# Computed density, band gap and mean nearest-neighbour distance of crystals of space group C2/c that contain oxygen

The table below lists density, band gap and mean nearest-neighbour distance for 6 crystals of space group C2/c that contain oxygen. All values were calculated with PBE in VASP.

| crystal | density (g/cm³) | band gap (eV) | mean nearest-neighbour distance (Å) |
|---|---|---|---|
| Bi2Se3O10 | 5.6 | 3.3 | 1.79 |
| TiGa2O5 | 5.3 | 2.3 | 1.93 |
| Cs4SnO4 | 4.8 | 2.3 | 2.42 |
| AuSbO4 | 6.1 | 1.9 | 1.98 |
| Ag2PbO2 | 8.1 | 1.3 | 2.14 |
| Li2PbO3 | 6.7 | 1.0 | 2.17 |

Crystals with a higher density mostly have a smaller band gap. Compare Bi2Se3O10 and Cs4SnO4. Density: 5.6 g/cm³ and 4.8 g/cm³. Band gap: 3.3 eV and 2.3 eV. So Bi2Se3O10 has the higher density but the larger band gap. The density ranges from 4.8 g/cm³ for Cs4SnO4 to 8.1 g/cm³ for Ag2PbO2.